For 10 tantalum vacancies we calculated maximum shift of a host atom, maximum atomic spin moment and outward shift of the neighbours with PBEsol, using VASP 6.6.1, and collected the results in the table.

```
crystal,crystal structure,defect,max. shift of a host atom (Å),max. spin moment of an atom (μB),mean outward shift of neighbours (Å)
NaLiTa2O6,R3,"Ta vacancy (site 1 of 2), cell of 39 atoms",0.75,0.277,-0.2
TaFeSb,I-4m2,"Ta vacancy, −0.5% biaxial strain in the (001) plane, cell of 23 atoms",0.03,0.320,0.0
Ta3NbO10,P1,"Ta vacancy (site 1 of 3), cell of 27 atoms",1.73,0.383,-0.3
Na3TaS4,P-43m,"Ta vacancy, cell of 31 atoms",0.52,0.705,-0.5
LiTaGeO5,C2/c,"Ta vacancy, cell of 31 atoms",0.54,0.739,0.1
Ta2Cd2O7,Fd-3m,"Ta vacancy, cell of 43 atoms",0.79,0.791,0.4
LuTaO4,P2/c,"Ta vacancy, cell of 23 atoms",0.31,0.869,0.2
LuScTa2O8,C2,"Ta vacancy (site 1 of 2), cell of 23 atoms",0.38,0.951,0.3
Ta3VO10,P-4,"Ta vacancy (4-fold site), cell of 27 atoms",0.99,1.000,-0.3
TaNbCo6,Fm-3m,"Ta vacancy, cell of 31 atoms",0.10,1.031,-0.1
```

The largest maximum atomic spin moment in the table belongs to the Ta vacancy in TaNbCo6, at 1.031 μB. At the other end is the Ta vacancy in NaLiTa2O6, with 0.277 μB. Sorting the crystals by maximum atomic spin moment leaves the outward shifts of the neighbours without a clear trend.